This entry lists 13 crystals that contain antimony together with their minimum direct gaps, which I obtained from HSE06 calculations in VASP. Before these calculations I relaxed the structures with PBE+D3(BJ). I did not calculate the mean atomic mass. It comes from the chemical formula alone.

```json
[
  {"crystal": "Sb2IBrO2", "structure": "P4mm", "mean atomic mass (u)": 80.39, "minimum direct gap (eV)": 2.4},
  {"crystal": "ScSbTeSe2", "structure": "P2/m", "mean atomic mass (u)": 90.45, "minimum direct gap (eV)": 1.5},
  {"crystal": "Sb2S3", "structure": "C2/m", "mean atomic mass (u)": 67.94, "minimum direct gap (eV)": 1.6},
  {"crystal": "Be2SbI", "structure": "P3m1", "mean atomic mass (u)": 66.67, "minimum direct gap (eV)": 1.0},
  {"crystal": "SbI3", "structure": "P-31m", "mean atomic mass (u)": 125.62, "minimum direct gap (eV)": 2.3},
  {"crystal": "BiSbTeSe2", "structure": "P2/m", "mean atomic mass (u)": 123.26, "minimum direct gap (eV)": 0.7},
  {"crystal": "ScSb3Te5Se", "structure": "Pm", "mean atomic mass (u)": 112.72, "minimum direct gap (eV)": 0.8},
  {"crystal": "MgSbSe3", "structure": "R-3", "mean atomic mass (u)": 76.60, "minimum direct gap (eV)": 1.9},
  {"crystal": "BiSbSe2I2", "structure": "P2_1/m", "mean atomic mass (u)": 123.75, "minimum direct gap (eV)": 2.0},
  {"crystal": "Sb2TeSeS", "structure": "P2_1/m", "mean atomic mass (u)": 96.43, "minimum direct gap (eV)": 0.4},
  {"crystal": "BiSbSe2Cl2", "structure": "P2_1/m", "mean atomic mass (u)": 93.26, "minimum direct gap (eV)": 2.2},
  {"crystal": "SbI3", "structure": "R-3", "mean atomic mass (u)": 125.62, "minimum direct gap (eV)": 2.6},
  {"crystal": "BiSbTe2Se", "structure": "Pm", "mean atomic mass (u)": 132.98, "minimum direct gap (eV)": 0.4}
]
```

Averaged over the 5 crystals that contain tellurium, the minimum direct gap is 0.8 eV. For the rest it is 2.0 eV. The minimum direct gap and the mean atomic mass appear unrelated here.